**Calculated change in volume per atom and distance to the site's neighbours: point defects in crystals that contain vanadium**

The change in volume per atom and distance to the site's neighbours in the following table are calculated values. They were obtained with MACE-MPA-0 in MACE for 11 point defects in crystals that contain vanadium.

| crystal | crystal structure | defect | change in volume (%) | mean distance to neighbours (Å) |
|---|---|---|---|---|
| VW2N3 | Amm2 | 25% Sn | 5.1 | 2.218 |
| ScVO4 | I4_1/a | Bi-doped, cell of 24 atoms | 4.5 | 2.076 |
| Ta3VO10 | Pm | 10% F | 3.5 | 2.011 |
| VC | rock salt | 25% Ti | 2.7 | 2.098 |
| HfVO4 | Pmn2_1 | Sb-doped, cell of 24 atoms | 2.4 | 2.017 |
| TaVO5 | Pnma | Sn-doped, cell of 28 atoms | 1.6 | 2.056 |
| V3Sn | Pm-3n | Ti-doped, cell of 32 atoms | 0.6 | 2.901 |
| NbVO5 | Cc | 10% N | 0.5 | 1.929 |
| V3Si | Pm-3n | 12.5% As | 0.3 | 2.628 |
| VPt3 | Cu3Au type | Fe-doped, cell of 32 atoms | -0.2 | 2.781 |
| V2PC | P6_3/mmc | 25% Cr | -1.5 | 2.015 |

The largest distance to the site's neighbours in the table belongs to Ti-doped V3Sn and the smallest distance to the site's neighbours to NbVO5 with 10% N. If you sort the crystals by change in volume per atom, the distance to the site's neighbours column shows no clear pattern.